## Results for crystals that contain hafnium: minimum direct gaps

The following table holds calculated minimum direct gaps for 6 crystals that contain hafnium. The calculations used RPBE and were run in GPAW. The crystal structures had been relaxed beforehand with PBEsol. Mean atomic masses are given by the formula of each crystal and are not calculated results.

| crystal | mean atomic mass (u) | minimum direct gap (eV) |
|---|---|---|
| HfSiO4 (P2) | 45.1 | 4.966 |
| Sr2ZrHfO6 (I4/m) | 54.1 | 4.057 |
| HfSi5N8 (I-4) | 30.8 | 3.579 |
| Zr2HfTiO8 (C222) | 44.7 | 3.101 |
| Hf3Si3N8 (R3) | 52.3 | 2.876 |
| Hf3Si3N8 (P-6) | 52.3 | 2.424 |

No crystal here exceeds HfSiO4 in minimum direct gap, and none falls below Hf3Si3N8 (P-6). Knowing the mean atomic mass of a crystal here says little about its minimum direct gap. For HfSiO4 and Zr2HfTiO8, the mean atomic mass is almost the same (45.1 u and 44.7 u), while the minimum direct gap is 4.966 eV for the first and 3.101 eV for the second.